**A survey of bulk moduli in crystals that contain nickel**

Calculations with r2SCAN in the unnamed code supplied the bulk moduli for the 8 crystals that contain nickel listed here. No calculation was needed for the mean atomic mass, which is fixed by the composition of each crystal.

| crystal | structure | mean atomic mass (u) | bulk modulus (GPa) |
|---|---|---|---|
| SiNi | Pnma | 43.39 | 180 |
| SiNi2 | P6_3/mmc | 48.49 | 225 |
| NiZn | Pm-3m | 62.04 | 170 |
| NiSe | R3m | 68.83 | 111 |
| GaNi | CsCl type | 64.21 | 176 |
| Ni3CuN | Pm-3m | 50.73 | 219 |
| NiAs | NiAs type | 66.81 | 148 |
| BeNi | Pm-3m | 33.85 | 197 |

The highest bulk modulus in the table belongs to SiNi2 (225 GPa), the lowest to NiSe (111 GPa). The table points to an inverse tendency: the mean atomic mass mostly declines as the bulk modulus grows. The trend fails for SiNi2 against BeNi: SiNi2 leads in bulk modulus (225 GPa against 197 GPa), but its mean atomic mass is higher (48.49 u against 33.85 u).